**Worked example: electron affinity and minimum direct gap of films that contain indium**

For this exercise we take 9 films that contain indium and tabulate their electron affinity and minimum direct gap, values that were calculated with PBEsol+D3 using SIESTA. Before these calculations, the structures were relaxed with PBE, a different method.

| crystal | crystal structure | film | electron affinity (eV) | minimum direct gap (eV) |
|---|---|---|---|---|
| InN(11-20) | wurtzite | 7.2 Å | 4.7 | 0.67 |
| AlInAsP(11-20) | R3m | 6.2 Å | 4.7 | 0.47 |
| InCuO2(11-20) | P6_3/mmc | 5.0 Å | 4.4 | 0.30 |
| InAlN2(11-20) | P3m1 | 10.0 Å | 4.2 | 1.03 |
| InP(110) | zinc blende | 8.4 Å | 3.9 | 1.31 |
| AlIn2As2P(11-20) | P3m1 | 8.4 Å | 3.9 | 1.31 |
| AlIn2P3(11-20) | P3m1 | 4.1 Å | 3.6 | 2.10 |
| Al2InSb3(11-20) | P3m1 | 4.5 Å | 3.6 | 1.43 |
| Ga2InP3(110) | Cmc2_1 | 3.9 Å | 3.5 | 2.29 |

Of all the crystals in the table, Ga2InP3(110) has the largest minimum direct gap, 2.29 eV, and InCuO2(11-20) the smallest, 0.30 eV. The minimum direct gap and the electron affinity tend to move in opposite directions: where the minimum direct gap is larger, the electron affinity is usually smaller. A case that runs against it is InN(11-20), whose minimum direct gap of 0.67 eV exceeds the 0.30 eV of InCuO2(11-20), while its electron affinity of 4.7 eV is larger than the value for InCuO2(11-20), 4.4 eV. The 5 crystals that contain phosphorus have a mean minimum direct gap of 1.50 eV, while the others average 0.86 eV.